The values in the following table are the maximum atomic spin moment and gap between filled and empty levels of 11 gallium-doped crystals. I obtained them from r2SCAN calculations carried out in VASP.

```
crystal    crystal structure                             defect  max. spin moment of an atom (μB)  gap between filled and empty levels (eV)
Cd2SiGeO6                 R3         Ga-doped, cell of 40 atoms                              0.07                                     0.000
ZrO2                  P2_1/c         Ga-doped, cell of 24 atoms                              0.61                                     0.519
ZnSiO3                   R3m         Ga-doped, cell of 35 atoms                              0.05                                     1.137
CsCSN                   Pnma         Ga-doped, cell of 32 atoms                              0.58                                     1.244
ZrTiP2Cl2                  –  Ga-doped, sheet, cell of 36 atoms                              0.16                                     0.397
SiCO4                   P2_1         Ga-doped, cell of 24 atoms                              0.51                                     0.473
BaSi6N8O                Imm2         Ga-doped, cell of 32 atoms                              0.17                                     0.000
LiC                     Immm         Ga-doped, cell of 32 atoms                              0.30                                     0.963
Mg2SiGeO6                 R3         Ga-doped, cell of 40 atoms                              0.08                                     0.000
Cs2ReCl6               Fm-3m         Ga-doped, cell of 36 atoms                              2.22                                     0.000
MgSiO3                   R-3         Ga-doped, cell of 40 atoms                              0.10                                     0.000
```

I compared the 3 crystals that contain carbon with the remainder. Their mean gap between filled and empty levels is 0.893 eV, that of the others 0.257 eV. Sorting the crystals by maximum atomic spin moment brings no clear order into their gap between filled and empty levels.